Volume per atom and density across crystals of space group R-3m

The table lists the volume per atom and density of 14 crystals of space group R-3m, calculated with PET-OMat-S in UPET 0.3.1.

```
crystal   volume per atom (Å³)  density (g/cm³)
CaNi4S8                 19.989             3.40
Cd2SeS                  22.269             6.26
NaCrO2                  10.750             4.13
MgGeP2                  18.090             3.65
CoRu3                   13.173            11.41
CuIr                    13.445            15.79
LiMnO2                   9.482             4.11
Zr2FePt3                16.878            13.50
GeSn                    30.399             5.23
SnPb                    30.127             8.98
IrRu                    14.152            17.21
ScGaN2                  10.671             5.55
HfFe3                   13.654            10.52
PbSnS2                  26.002             6.23
```

The volume per atom ranges from 9.482 Å³ for LiMnO2 to 30.399 Å³ for GeSn. There is no evident relation between density and volume per atom in these data. Density is the mean atomic mass divided by the volume per atom. With mass in u and volume in Å³, multiplying by 1.6605 gives g/cm³.